The table lists 9 point defects in crystals that contain barium together with their maximum gap near the Fermi level and distance to the site's neighbours, as calculated with r2SCAN in VASP.

```
crystal     crystal structure                      defect  max. gap near the Fermi level (eV)  mean distance to neighbours (Å)
BaTiSe3                  P3m1                    11.1% As                                0.62                            3.054
BaMg2P2                 P-3m1                      25% Rb                                1.62                            3.356
BaSr2Ti3O9              P-3m1  Hf-doped, cell of 30 atoms                                2.36                            2.050
BaTiO3                   P4mm  Rb-doped, cell of 40 atoms                                2.36                            2.893
K3BaSe2Cl              P4/mmm  Te-doped, cell of 28 atoms                                1.59                            3.346
BaWO4                  I4_1/a  Nb-doped, cell of 24 atoms                                4.75                            1.859
BaSrTi2O6                Amm2                     16.7% F                                2.51                            2.150
BaCdSbF                P4/nmm                    12.5% Si                                0.50                            2.736
Ba3Zr2O7               I4/mmm                    7.14% Cl                                3.77                            2.540
```

None of the other crystals reaches the distance to the site's neighbours of BaMg2P2 with 25% Rb, which is 3.356 Å, and none goes below that of Nb-doped BaWO4, which is 1.859 Å. On the whole, the distance to the site's neighbours goes down as the maximum gap near the Fermi level goes up, although some crystals may not fit the trend.

A case that breaks the pattern is BaMg2P2 with 25% Rb next to BaCdSbF with 12.5% Si. Its maximum gap near the Fermi level is larger, 1.62 eV compared with 0.50 eV, and still its distance to the site's neighbours is larger, 3.356 Å compared with 2.736 Å. The mean distance to the site's neighbours is 2.298 Å among the 5 crystals that contain oxygen and 3.123 Å among those that don't.